This data set lists the substitution energy, distance to the site's neighbours and density of states near the Fermi level of 18 ruthenium-doped crystals. All values were calculated with PBEsol in VASP.

\begin{tabular}{lrrrrr}
\hline
crystal & crystal structure & defect & substitution energy (eV) & mean distance to neighbours (Å) & DOS within 0.4 eV of the Fermi level (states/eV per atom) \\
\hline
MnAl6 & Cmcm & Ru-doped, cell of 28 atoms & -1.069 & 2.583 & 0.30 \\
IrO2 & P4\_2/mnm & Ru-doped, cell of 24 atoms & -0.914 & 1.966 & 0.47 \\
ReSi & P2\_13 & Ru-doped, cell of 32 atoms & -0.645 & 2.712 & 0.59 \\
Al2CoNi & P4/mmm & Ru-doped, cell of 32 atoms & -0.196 & 2.496 & 0.51 \\
AlCo & WC type & Ru-doped, cell of 36 atoms & -0.138 & 2.607 & 0.74 \\
FeNiAs4 & R-3m & Ru-doped, cell of 24 atoms & -0.077 & 2.536 & 0.56 \\
TiCo3Rh3Mo & P4mm & Ru-doped, cell of 32 atoms & 0.163 & 2.605 & 0.88 \\
CoNi3Si8 & Cmmm & Ru-doped, cell of 24 atoms & 0.312 & 2.381 & 0.22 \\
HfCo2Si2 & I4/mmm & Ru-doped, cell of 25 atoms & 0.361 & 2.287 & 0.53 \\
TaCo4Mo & F-43m & Ru-doped, cell of 24 atoms & 0.368 & 2.387 & 1.59 \\
PdIrGe & P4/nmm & Ru-doped, cell of 24 atoms & 0.426 & 2.673 & 0.72 \\
Al4RhIr & P4/mmm & Ru-doped, cell of 24 atoms & 0.509 & 2.583 & 0.34 \\
Al3Ir & Cu3Au type & Ru-doped, cell of 32 atoms & 0.535 & 2.710 & 0.29 \\
Co5Pd & R32 & Ru-doped, cell of 24 atoms & 0.665 & 2.543 & 1.04 \\
Co & fcc & Ru-doped, cell of 27 atoms & 0.847 & 2.487 & 1.24 \\
Al4CuPt & I422 & Ru-doped, cell of 24 atoms & 0.920 & 2.543 & 0.38 \\
FeNi3 & Cu3Au type & Ru-doped, cell of 32 atoms & 0.975 & 2.494 & 0.96 \\
VO2 & P4\_2/mnm & Ru-doped, cell of 24 atoms & 3.735 & 1.984 & 0.52 \\
\hline
\end{tabular}

The highest density of states near the Fermi level in the table belongs to Ru-doped TaCo4Mo (1.59 states/eV per atom), and the lowest to Ru-doped CoNi3Si8 (0.22 states/eV per atom). No consistent link between substitution energy and density of states near the Fermi level is apparent in these data.